**The change in volume per atom and density of states near the Fermi level of point defects in crystals that contain germanium**

Listed below are the change in volume per atom and density of states near the Fermi level of 14 point defects in crystals that contain germanium, as calculated in GPAW with PBE.

```
crystal    crystal structure                      defect  change in volume (%)  DOS within 0.4 eV of the Fermi level (states/eV per atom)
Ca2CdGe                 Fmmm                    12.5% Hf                −3.699                                                      0.461
Si5GeSnC5               P3m1                       20% B                 1.887                                                      0.166
MoSiGe                Pmn2_1                      25% Al                −0.064                                                      0.261
Si2GeC                 P-4m2                    6.25% Ga                −0.460                                                      0.164
SiGe2Pb                P-4m2                      25% Ga                −4.080                                                      0.215
WSiGe                   Cmcm  Sn-doped, cell of 36 atoms                 1.812                                                      0.215
Ti2SiGe                 Pmmm                    12.5% Al                 0.282                                                      0.669
Si4GeC3                P-43m                    6.25% Al                 0.563                                                      0.192
BeGeAs2                  R3m   B-doped, cell of 28 atoms                −0.871                                                      0.118
Si5Ge6Pb                P3m1  Bi-doped, cell of 36 atoms                 2.144                                                      0.205
Si3GeC6                   Cm                    16.7% Ga                 0.989                                                      0.145
Si2Ge5Sn                  Cm                      20% In                 5.624                                                      0.322
Mo5Ge3                I4/mcm                    16.7% As                 0.075                                                      0.738
Si3Ge4Sn                P3m1  Sb-doped, cell of 32 atoms                 0.214                                                      0.140
```

No clear connection between the change in volume per atom and the density of states near the Fermi level can be discerned in these data. The 11 crystals that contain silicon have a mean density of states near the Fermi level of 0.245 states/eV per atom, against 0.439 states/eV per atom for the remaining crystals.